The table lists the band gaps of 9 crystals that contain oxygen, calculated with r2SCAN in VASP. The geometries entering these calculations had been relaxed with PBEsol. The mean atomic mass is not a calculated result but follows directly from the chemical formula.

```json
[
  {"crystal": "Ba6SiGeO10", "structure": "I-42m", "mean atomic mass (u)": 60, "band gap (eV)": 3.8},
  {"crystal": "ZnSnO2", "structure": "R3m", "mean atomic mass (u)": 54, "band gap (eV)": 0.0},
  {"crystal": "Sr2SeSO2", "structure": "R3m", "mean atomic mass (u)": 53, "band gap (eV)": 0.9},
  {"crystal": "HfMoO5", "structure": "I4mm", "mean atomic mass (u)": 51, "band gap (eV)": 1.3},
  {"crystal": "InFeO3", "structure": "R-3c", "mean atomic mass (u)": 44, "band gap (eV)": 0.0},
  {"crystal": "HfSiGe2O8", "structure": "Pmmm", "mean atomic mass (u)": 40, "band gap (eV)": 2.2},
  {"crystal": "SrSc2TiO6", "structure": "Imm2", "mean atomic mass (u)": 32, "band gap (eV)": 3.2},
  {"crystal": "Ca2ZrTiO6", "structure": "Pmm2", "mean atomic mass (u)": 32, "band gap (eV)": 3.3},
  {"crystal": "TiSi2O6", "structure": "I4/mmm", "mean atomic mass (u)": 22, "band gap (eV)": 0.6}
]
```

Across these crystals, the band gap does not follow the mean atomic mass in any clear way.